**Maximum atomic spin moment and band gap across crystals that contain strontium**

What follows are the calculated maximum atomic spin moment and band gap of 8 crystals that contain strontium. The method was LDA+U, and the program was GPAW. The geometries used here were relaxed in advance with r2SCAN. The calculations did not produce the mean atomic mass. It follows from the formula of each crystal.

| crystal | structure | max. spin moment of an atom (μB) | band gap (eV) | mean atomic mass (u) |
|---|---|---|---|---|
| Sr2NiMoO6 | I4/m | 1.772 | 2.007 | 42.6 |
| Sr2NiSeO6 | I4/m | 1.778 | 0.931 | 40.9 |
| Sr2NiWO6 | I4/m | 1.781 | 2.795 | 51.4 |
| Sr2NiTeO6 | I4/m | 1.786 | 2.143 | 45.8 |
| Sr2CrPbO6 | Fm-3m | 2.406 | 0.000 | 53.0 |
| Sr2CrSnO6 | Fm-3m | 2.435 | 0.000 | 44.2 |
| Sr3HfMn2O9 | P4/mmm | 3.139 | 0.000 | 46.3 |
| Sr2FeBiO6 | P4/mmm | 4.053 | 0.000 | 53.6 |

- Crystals that contain nickel number 4 here. They have a mean band gap of 1.969 eV, while the others have one of 0.000 eV.
- The band gap and the maximum atomic spin moment mostly pull in opposite directions. A larger band gap usually comes with a smaller maximum atomic spin moment.
- Compare Sr2NiWO6 with Sr2NiMoO6. The band gap is 2.795 eV for Sr2NiWO6 and 2.007 eV for Sr2NiMoO6. The maximum atomic spin moment is 1.781 μB for Sr2NiWO6 and 1.772 μB for Sr2NiMoO6. So Sr2NiWO6 has the larger band gap but the larger maximum atomic spin moment.